# Computed Fermi velocity, density of states near the Fermi level and volume per atom of crystals of space group Cmmm

The table lists the Fermi velocity, density of states near the Fermi level and volume per atom of 15 crystals of space group Cmmm, calculated at the LDA level with VASP.

```
crystal  mean Fermi velocity (×10⁵ m/s)  DOS within 0.2 eV of the Fermi level (states/eV per atom)  volume per atom (Å³)
ZrTa                                4.4                                                        1.6                  18.9
Ni2CuRh                             2.4                                                        1.5                  11.2
FeRu                                3.8                                                        1.4                  12.3
TaNb                                5.6                                                        1.4                  17.2
CuRu                                3.7                                                        1.2                  12.5
CuIr                                4.3                                                        1.0                  13.0
TiRe                                4.8                                                        0.9                  14.5
Ta2CuRu                             5.0                                                        0.7                  14.8
CuRuMo2                             4.8                                                        0.7                  13.6
TiVSi2                              3.3                                                        0.7                  13.1
TaMo                                7.4                                                        0.6                  16.1
MgW                                 5.1                                                        0.5                  16.3
Ta2SiGe                             7.4                                                        0.4                  15.7
TaAl                                5.7                                                        0.4                  16.1
Ag3Au                              12.0                                                        0.3                  16.2
```

A larger volume per atom is, for the most part, accompanied by a higher Fermi velocity. A counterexample is given by ZrTa and Ta2SiGe. With a volume per atom of 18.9 Å³, ZrTa exceeds Ta2SiGe (15.7 Å³) in this respect, but its Fermi velocity, 4.4 ×10⁵ m/s, is lower than the 7.4 ×10⁵ m/s found for Ta2SiGe. Among the crystals considered, ZrTa has the largest volume per atom (18.9 Å³), while Ni2CuRh has the smallest (11.2 Å³).